# Calculated mean nearest-neighbour distance, work function and density of states near the Fermi level of films with (110) faces

The table below collects the mean nearest-neighbour distance, work function and density of states near the Fermi level for 12 films with (110) faces. Every value comes from a PBE calculation carried out in GPAW 26.7.0.

| crystal | crystal structure | film | mean nearest-neighbour distance (Å) | work function (eV) | DOS within 0.2 eV of the Fermi level (states/eV per atom) |
|---|---|---|---|---|---|
| AgAu(110) | P4/mmm | 4.1 Å | 2.885 | 4.835 | 0.34 |
| Al2CuRu(110) | P4/mmm | 8.7 Å | 2.558 | 4.675 | 0.44 |
| ZnCu(110) | – | 8 Å, Cu at the surface | 2.568 | 4.580 | 0.36 |
| GePb(110) | zinc blende | 18.2 Å | 2.776 | 4.277 | 0.24 |
| VWSi4(110) | C2/m | 8.9 Å | 2.529 | 4.931 | 0.60 |
| NiSi(110) | Pmmn | 8.9 Å | 2.324 | 4.768 | 0.26 |
| Fe(110) | bcc | 16.0 Å | 2.456 | 4.788 | 1.05 |
| TiTaV3(110) | – | 8 Å, Ti at the surface | 2.533 | 3.692 | 1.49 |
| TaNbC2(110) | P4/mmm | 9.0 Å | 2.142 | 3.513 | 0.43 |
| LiGe(110) | I4_1/a | 3.5 Å | 2.616 | 3.495 | 0.31 |
| Ti2CN(110) | P4/mmm | 8.6 Å | 2.079 | 3.498 | 0.27 |
| Ti2AlGa(110) | Pmmm | 4.6 Å | 2.751 | 4.306 | 1.64 |

No clear trend connects the density of states near the Fermi level with the work function here. Of all entries, Ti2AlGa(110) has the highest density of states near the Fermi level, at 1.64 states/eV per atom, while GePb(110) has the lowest density of states near the Fermi level, at 0.24 states/eV per atom.